Aluminium vacancies in crystals that contain copper: outward shift of the neighbours and maximum shift of a host atom

This table lists 9 aluminium vacancies in crystals that contain copper. For each one it gives the outward shift of the neighbours and maximum shift of a host atom. All values were calculated with EAM in LAMMPS.

| crystal | crystal structure | defect | mean outward shift of neighbours (Å) | max. shift of a host atom (Å) |
|---|---|---|---|---|
| Al4Cu9 | P-43m | Al vacancy (11-fold site), cell of 51 atoms | -0.11 | 0.29 |
| Al7Cu | C2/m | Al vacancy (site 3 of 4), cell of 23 atoms | -0.06 | 0.19 |
| Al9CuAg2 | P4/mmm | Al vacancy (site 3 of 4), cell of 23 atoms | -0.06 | 0.16 |
| Al2Cu | antifluorite | Al vacancy, cell of 47 atoms | -0.14 | 0.14 |
| AlCu | C2/m | Al vacancy (next to 6 Al and 6 Cu), cell of 29 atoms | -0.05 | 0.13 |
| Al4Cu | Immm | Al vacancy (next to 11 Al and 1 Cu), cell of 34 atoms | -0.05 | 0.09 |
| Al5Cu | P-3m1 | Al vacancy (site 2 of 5), cell of 47 atoms | -0.03 | 0.09 |
| AlCu3 | Cu3Au type | Al vacancy, cell of 31 atoms | -0.05 | 0.05 |
| Al3Cu | P-3m1 | Al vacancy (next to 9 Al and 3 Cu), cell of 35 atoms | -0.04 | 0.05 |

The maximum shift of a host atom and the outward shift of the neighbours mostly pull in opposite directions. The crystals with the larger maximum shift of a host atom tend to have the smaller outward shift of the neighbours. The trend isn't perfect. Compare the Al vacancy in Al7Cu with the Al vacancy in Al2Cu. Maximum shift of a host atom: 0.19 Å and 0.14 Å. Outward shift of the neighbours: -0.06 Å and -0.14 Å. So the Al vacancy in Al7Cu has the larger maximum shift of a host atom, but its outward shift of the neighbours is larger. Which crystal has the largest outward shift of the neighbours? That's the Al vacancy in Al5Cu, at -0.03 Å. The smallest belongs to the Al vacancy in Al2Cu, at -0.14 Å.